### Data brief: density and volume per atom of crystals of two elements

For 9 crystals of two elements, the density and volume per atom were calculated with PBE using VASP. The results are tabulated below. Unlike the other columns, the mean atomic mass came from the formula rather than from the calculations.

| crystal | density (g/cm³) | volume per atom (Å³) | mean atomic mass (u) |
|---|---|---|---|
| SbBr2 (R-3m) | 4.2 | 37.3 | 94 |
| BiTe (P6mm) | 8.6 | 32.5 | 168 |
| SrB (P4/nmm) | 3.8 | 21.3 | 49 |
| Ti7Si (Fm-3m) | 4.6 | 16.4 | 45 |
| TeO (Fd-3m) | 7.3 | 16.3 | 72 |
| BP4 (I4/mmm) | 2.8 | 15.7 | 27 |
| RuSi3 (Cmmm) | 5.4 | 14.3 | 46 |
| Ge2N (I4_1/amd) | 6.1 | 14.3 | 53 |
| Al2H3 (R-3m) | 2.1 | 9.1 | 11 |

The largest volume per atom in the table belonged to SbBr2 (37.3 Å³), the smallest to Al2H3 (9.1 Å³). The mean atomic mass mostly rose with the volume per atom across the table. Ti7Si and Ge2N went against this tendency. Ti7Si had the larger volume per atom (16.4 Å³ against 14.3 Å³), yet its mean atomic mass (45 u) was lower than that of Ge2N (53 u).